## Table of minimum direct gap, density, lattice parameter c and mean nearest-neighbour distance for crystals of space group I4_1/a that contain oxygen

We calculated the minimum direct gap, density, lattice parameter c and mean nearest-neighbour distance of 6 crystals of space group I4_1/a that contain oxygen with LDA, using ABINIT, and list them in the following table.

| crystal | minimum direct gap (eV) | density (g/cm³) | c (Å) | mean nearest-neighbour distance (Å) |
|---|---|---|---|---|
| BiPO4 | 3.8 | 7.420 | 11.51 | 1.68 |
| BiAsO4 | 3.1 | 7.867 | 11.50 | 1.81 |
| BiVO4 | 2.1 | 7.330 | 11.44 | 1.83 |
| SrWO4 | 4.5 | 6.777 | 11.56 | 1.90 |
| WPbO4 | 3.2 | 8.899 | 11.65 | 1.91 |
| BaWO4 | 4.8 | 6.754 | 12.29 | 1.93 |

The minimum direct gap is largest for BaWO4, at 4.8 eV, and smallest for BiVO4, at 2.1 eV. Crystals with a larger lattice parameter c tend to have a larger minimum direct gap as well. Exceptions exist. One is WPbO4, whose lattice parameter c of 11.65 Å is larger than the 11.51 Å of BiPO4, while its minimum direct gap of 3.2 eV is smaller than the 3.8 eV of BiPO4. A mean minimum direct gap of 4.2 eV holds for the 3 crystals that contain tungsten, compared with 3.0 eV for the remaining ones.